The table lists the Young's modulus and Debye temperature of 12 crystals of four elements, calculated with PBEsol in the unnamed plane-wave code. The mean atomic mass is taken from the formula rather than from the calculations.

| crystal | structure | Young's modulus (GPa) | mean atomic mass (u) | elastic Debye temperature (K) |
|---|---|---|---|---|
| CsAg2BrCl2 | P2_1/m | 11.87 | 83 | 106.8 |
| In2Ag2TeSe3 | C2 | 39.23 | 101 | 171.3 |
| Cu2HgSiSe4 | I-42m | 67.14 | 84 | 237.3 |
| BaNa3Sr2P3 | Amm2 | 67.91 | 53 | 319.8 |
| AlInBSb3 | Imm2 | 72.60 | 86 | 254.1 |
| Ga6Sb3AsP2 | Pmm2 | 94.11 | 77 | 306.1 |
| Li3In2CoO6 | C2/m | 142.35 | 34 | 483.5 |
| Lu2VAsO8 | I-4m2 | 157.53 | 50 | 429.7 |
| Hf2GeSnO8 | Immm | 259.49 | 56 | 517.7 |
| YSc2In2N5 | P1 | 273.02 | 48 | 588.4 |
| NbMnGaCo | F-43m | 275.40 | 69 | 488.1 |
| Hf2TiMoN4 | I4/mmm | 394.67 | 70 | 567.3 |

The Debye temperature and the Young's modulus tend to rise together: a higher Debye temperature usually goes with a higher Young's modulus. The tendency does not hold for BaNa3Sr2P3 and AlInBSb3. Although the Debye temperature of BaNa3Sr2P3, 319.8 K, is higher than that of AlInBSb3, 254.1 K, its Young's modulus of 67.91 GPa is lower than the 72.60 GPa of AlInBSb3.